In VASP, with HSE03, the minimum direct gaps were calculated for 7 crystals that contain chlorine, and the table reports the results. The crystal structures had been relaxed with PBE before these calculations. Unlike the other columns, the mean atomic mass comes from the formula rather than from the calculations.

```
crystal,structure,minimum direct gap (eV),mean atomic mass (u)
CsMgCl3,P6_3/mmc,6.2,52.71
Cs2LiYCl6,Fm-3m,6.1,57.44
Rb5ICl4,P4/mmm,4.7,69.60
Cs2LaAgCl6,Fm-3m,5.4,72.53
TlCl,rock salt,3.1,119.91
TlCl,CsCl type,2.8,119.91
Tl5ICl4,P4/mmm,3.0,129.06
```

Crystals with a larger minimum direct gap mostly have a lower mean atomic mass. The tendency does not hold for Cs2LaAgCl6 and Rb5ICl4. Of the two, Cs2LaAgCl6 has the larger minimum direct gap (5.4 eV against 4.7 eV), while its mean atomic mass is higher: 72.53 u against 69.60 u. The minimum direct gap ranges from 2.8 eV for TlCl (CsCl type) to 6.2 eV for CsMgCl3.